Calculations with HSE06, run in the unnamed code, provide the distance to the site's neighbours, maximum gap near the Fermi level and change in volume per atom of the 12 hafnium-doped crystals below.

```
crystal      crystal structure                      defect  mean distance to neighbours (Å)  max. gap near the Fermi level (eV)  change in volume (%)
MgBi2O6               P4_2/mnm  Hf-doped, cell of 36 atoms                            2.083                               1.372                −0.016
InAs               zinc blende  Hf-doped, cell of 54 atoms                            2.612                               0.522                 0.803
ZnWO4                     P2/c  Hf-doped, cell of 24 atoms                            2.088                               4.373                 1.191
TiO2                      Pnma  Hf-doped, cell of 24 atoms                            2.063                               4.214                 3.223
Zr3TiO8                  P-43m  Hf-doped, cell of 48 atoms                            1.994                               5.264                 0.734
CaF2                  fluorite  Hf-doped, cell of 24 atoms                            2.347                               8.009                −0.712
ZnCuAgSnSe4                I-4  Hf-doped, cell of 32 atoms                            2.533                               1.168                −0.106
Ga2O3                     C2/m  Hf-doped, cell of 30 atoms                            2.091                               3.834                 4.700
Cu2ZnSnSe4               I-42m  Hf-doped, cell of 40 atoms                            2.535                               0.985                 0.129
YVO4                    I4_1/a  Hf-doped, cell of 24 atoms                            1.968                               3.397                 3.045
Cu2ZnSnS4                I-42m  Hf-doped, cell of 32 atoms                            2.407                               1.503                 0.094
Sc2Se3                     R-3  Hf-doped, cell of 40 atoms                            2.700                               1.121                −0.267
```

- The maximum gap near the Fermi level ranges from 0.522 eV for Hf-doped InAs to 8.009 eV for Hf-doped CaF2.
- In most pairs of crystals, the one with the larger distance to the site's neighbours has the smaller maximum gap near the Fermi level.
- Compared with Hf-doped YVO4, Hf-doped CaF2 has a larger distance to the site's neighbours (2.347 Å against 1.968 Å) and still a maximum gap near the Fermi level that is larger (8.009 eV against 3.397 eV).
- A similar distance to the site's neighbours does not mean a similar maximum gap near the Fermi level: Hf-doped MgBi2O6 has 2.083 Å and 1.372 eV, Hf-doped ZnWO4 has 2.088 Å and 4.373 eV.